## Results for crystals that contain potassium: effective electron mass, mean nearest-neighbour distance, density and band gap

The table lists 18 crystals that contain potassium with their effective electron mass, mean nearest-neighbour distance, density and band gap. We calculated these values with r2SCAN, using VASP.

| crystal | structure | electron mass (mₑ) | mean nearest-neighbour distance (Å) | density (g/cm³) | band gap (eV) |
|---|---|---|---|---|---|
| KLaHfO4 | P4/nmm | 1.1 | 2.1666 | 6.4 | 3.90 |
| KLaGeO4 | P4/nmm | 0.4 | 2.1107 | 5.5 | 2.10 |
| KLaZr2O6 | Pmm2 | 0.7 | 2.1911 | 5.3 | 3.75 |
| K2Bi4S7 | C2/c | 1.0 | 2.6543 | 5.0 | 1.65 |
| KNaIn2Te4 | I422 | 0.3 | 3.0346 | 5.0 | 1.20 |
| KNbSe3 | R3m | 0.4 | 2.6306 | 4.4 | 0.32 |
| CsKPbH6O6 | R3 | 0.5 | 1.3111 | 4.4 | 2.66 |
| K2TeI6 | Fm-3m | 0.3 | 3.2079 | 4.0 | 1.48 |
| CsRb2KZr2F12 | P3m1 | 4.4 | 2.2135 | 4.0 | 7.51 |
| KPbBr3 | cubic perovskite | 0.2 | 3.2049 | 3.9 | 2.04 |
| CsKF2 | P4/mmm | 0.5 | 2.8668 | 3.7 | 5.72 |
| KScPb2S6 | Amm2 | 0.4 | 2.4470 | 3.7 | 0.89 |
| Cs5KS6 | Amm2 | 0.6 | 2.7739 | 3.2 | 1.89 |
| KNa2InF6 | Fm-3m | 0.6 | 2.3263 | 2.9 | 5.29 |
| K4HgP2 | R-3m | 0.3 | 2.9125 | 2.8 | 1.29 |
| K2GeSnCl6 | Pm | 1.7 | 2.5828 | 2.7 | 3.42 |
| KSeCN | Pbcm | 0.8 | 1.7784 | 2.6 | 4.05 |
| KClO3 | Pnma | 2.8 | 1.7502 | 2.4 | 6.16 |

- In most cases, the crystals with a larger effective electron mass also have a larger band gap.
- K2Bi4S7 and CsKF2 form an exception. K2Bi4S7 leads in effective electron mass, with 1.0 mₑ against 0.5 mₑ. Its band gap is smaller nonetheless, with 1.65 eV against 5.72 eV.
- The comparison of KNbSe3 with KPbBr3 gives another counterexample. For KNbSe3, the effective electron mass is 0.4 mₑ, and for KPbBr3, it is 0.2 mₑ. Despite the larger effective electron mass, KNbSe3 has a band gap of 0.32 eV, which is smaller than the 2.04 eV of KPbBr3.
- Among these crystals, the effective electron mass is largest for CsRb2KZr2F12 (4.4 mₑ). It is smallest for KPbBr3 (0.2 mₑ).